Computed values of Poisson's ratio and effective electron mass across crystals that contain lead

The table below lists the Poisson's ratio and effective electron mass of 8 crystals that contain lead, calculated with PBEsol in Quantum ESPRESSO 7.5.

```
crystal          structure  Poisson's ratio  electron mass (mₑ)
PbTe             rock salt            0.249                 0.1
Sr3PbS4              Pm-3m            0.254                 0.2
BaPb3Te4             Pm-3m            0.283                 0.1
PbAs2O6              P-31m            0.298                 0.3
CsPbBr3   cubic perovskite            0.320                 0.2
WMoPb2O8               I-4            0.344                 1.1
BaPb3F8              Pm-3m            0.349                 1.0
Sn3PbF8              Pm-3m            0.368                 0.7
```

The highest Poisson's ratio in the table belongs to Sn3PbF8 (0.368), the lowest to PbTe (0.249). In general, the effective electron mass is larger where the Poisson's ratio is higher, with some exceptions. Not every pair follows the trend, however. Sn3PbF8 has a higher Poisson's ratio than WMoPb2O8, with 0.368 compared with 0.344, but its effective electron mass of 0.7 mₑ is smaller than the 1.1 mₑ of WMoPb2O8.